We ran PBE calculations in CP2K for 18 films with (10-10) faces, and the table shows the resulting work function and mean nearest-neighbour distance.

| crystal | crystal structure | film | work function (eV) | mean nearest-neighbour distance (Å) |
|---|---|---|---|---|
| Nb2C(10-10) | – | 8 Å, Nb at the surface | 3.301 | 2.1421 |
| ZrTi2(10-10) | P6/mmm | 16.1 Å | 3.447 | 2.7755 |
| YSc2N3(10-10) | P-3m1 | 11.3 Å | 3.612 | 2.1495 |
| Ti(10-10) | hcp | 10.2 Å | 3.621 | 2.8508 |
| GeSn(10-10) | NiAs type | 17.8 Å | 4.064 | 2.9039 |
| InB2P3(10-10) | – | 8 Å, In at the surface | 4.197 | 2.0762 |
| Cu2SnBi(10-10) | – | 7 Å, Bi at the surface | 4.285 | 2.5745 |
| GaB2P3(10-10) | – | 8 Å, Ga at the surface | 4.418 | 2.0352 |
| NiSb(10-10) | NiAs type | 10.3 Å | 4.512 | 2.5692 |
| NiTe2(10-10) | – | 10 Å, Te at the surface | 4.675 | 2.5427 |
| Al7Pt6Si2(10-10) | – | 11 Å, Si at the surface | 4.911 | 2.4732 |
| Cu2AuSn(10-10) | – | 7 Å, Au at the surface | 4.949 | 2.5537 |
| Ta2WPN2(10-10) | – | 9 Å, P at the surface | 4.988 | 2.1353 |
| WN(10-10) | wurtzite | 5.0 Å | 5.047 | 1.9094 |
| Pd(10-10) | – | 9 Å, Pd at the surface | 5.113 | 2.6595 |
| Ni3Te4Cl2(10-10) | – | 10 Å, Cl at the surface | 5.616 | 2.4978 |
| Pt(10-10) | hcp | 7.2 Å | 5.718 | 2.7505 |
| InAgO2(10-10) | R-3m | 3.9 Å | 5.739 | 2.0648 |

In this table, mean nearest-neighbour distance and work function do not appear to be related in any clear way. Nb2C(10-10) and Ta2WPN2(10-10) have nearly the same mean nearest-neighbour distance (2.1421 Å and 2.1353 Å), but their work functions clearly differ: 3.301 eV against 4.988 eV. Of all entries, WN(10-10) has the smallest mean nearest-neighbour distance and GeSn(10-10) the largest, at 1.9094 Å and 2.9039 Å respectively.